I calculated the bulk modulus, transverse speed of sound, formation energy and longitudinal speed of sound of 10 crystals that contain sodium with PBEsol, using Quantum ESPRESSO, and the table lists the results.

```
crystal               bulk modulus (GPa)  transverse speed of sound (km/s)  formation energy (eV/atom)  longitudinal speed of sound (km/s)
Cs3NaCl4 (Pm-3m)                      16                             1.528                     -1.8954                               2.870
Na4HI3 (Pm-3m)                        17                             1.718                     -1.0083                               3.028
Na2Te (antifluorite)                  20                             1.936                     -0.8949                               3.418
NaLi3H4 (Pm-3m)                       33                             5.688                     -0.3394                               8.641
NaTlGeF6 (F-43m)                      35                             1.752                     -2.4640                               3.361
Cs2NaScF6 (Fm-3m)                     39                             2.178                     -3.3430                               3.901
Na3YIn2S6 (C2/m)                      50                             2.783                     -1.2245                               4.846
Na4SiGeO6 (Cm)                        61                             3.236                     -2.1136                               5.866
NaInF4 (R-3m)                         63                             2.386                     -2.6141                               4.611
NaScF4 (R-3m)                         66                             3.199                     -3.5464                               5.800
```

The formation energy ranges from -3.5464 eV/atom for NaScF4 to -0.3394 eV/atom for NaLi3H4. A higher formation energy mostly goes with a lower bulk modulus in this table. Compare NaLi3H4 and Cs3NaCl4. Although the formation energy of NaLi3H4 (-0.3394 eV/atom) is higher than that of Cs3NaCl4 (-1.8954 eV/atom), the bulk modulus of NaLi3H4 (33 GPa) is higher than that of Cs3NaCl4 (16 GPa). Among the crystals that contain fluorine, 4 in all, the formation energy averages -2.9919 eV/atom. The remaining crystals average -1.2460 eV/atom.